Using VASP with r2SCAN+D4, the formation energy, density and volume per atom were calculated for 7 crystals that contain magnesium, and the results are collected in the table below. The mean atomic mass in the table is not a result of the calculations. It follows directly from the formula of each crystal.

| crystal | structure | formation energy (eV/atom) | density (g/cm³) | mean atomic mass (u) | volume per atom (Å³) |
|---|---|---|---|---|---|
| Mg3H4O5 | P-3m1 | -2.11 | 2.69 | 13.08 | 8.1 |
| MgCuO2 | P-6m2 | -1.83 | 4.64 | 29.96 | 10.7 |
| MgCdO2 | P3m1 | -2.05 | 5.02 | 42.18 | 13.9 |
| MgZn2Au3 | P-3m1 | -0.37 | 12.84 | 124.33 | 16.1 |
| Mg3ZnSi2 | Pn-3m | -0.12 | 2.72 | 32.41 | 19.8 |
| MgZn3Se4 | P3m1 | -0.99 | 4.77 | 67.04 | 23.4 |
| MgTe | wurtzite | -1.06 | 3.78 | 75.95 | 33.4 |

MgZn2Au3 has the highest density in the table (12.84 g/cm³), while the lowest density belongs to Mg3H4O5 (2.69 g/cm³). When the crystals are compared, those with a higher mean atomic mass usually also show a higher density, though there may be exceptions. MgTe and MgCdO2 go against this tendency. MgTe has the higher mean atomic mass of the two (75.95 u against 42.18 u), but its density (3.78 g/cm³) is lower than that of MgCdO2 (5.02 g/cm³). For MgTe the volume per atom is 33.4 Å³, compared with 13.9 Å³ for MgCdO2. Because density equals the mean atomic mass divided by the volume per atom, this larger volume is why MgTe is the less dense crystal despite its heavier atoms.